The following table gathers calculated mean nearest-neighbour distance, minimum direct gap and ionisation energy for 8 sheets that contain bismuth. The calculations were performed in VASP at the r2SCAN+rVV10 level.

| crystal | form | mean nearest-neighbour distance (Å) | minimum direct gap (eV) | ionisation energy (eV) |
|---|---|---|---|---|
| NbSn2BiO6 | single layer | 2.065 | 3.1 | 5.84 |
| Bi2S3 | single layer | 2.775 | 1.8 | 6.66 |
| Ge2Bi2Se5 | 2 layers | 2.826 | 0.7 | 5.48 |
| Bi2Se2S | 2 layers | 2.872 | 0.9 | 5.93 |
| BiSbTe2S | single layer | 2.972 | 1.3 | 5.35 |
| BiSbTe2Se | single layer | 3.012 | 1.2 | 5.32 |
| Bi2Te3 | parallel, Te over a deeper Te | 3.100 | 0.9 | 5.30 |
| PbBi2Te4 | 2 layers | 3.133 | 0.9 | 5.27 |

The ionisation energy and the mean nearest-neighbour distance broadly move in opposite directions: where the one is higher, the other is usually smaller. Compare Bi2S3 with NbSn2BiO6: the ionisation energy is higher for Bi2S3 (6.66 eV, against 5.84 eV), whereas the mean nearest-neighbour distance is larger (2.775 Å, against 2.065 Å). The ionisation energy ranges from 5.27 eV for PbBi2Te4 to 6.66 eV for Bi2S3.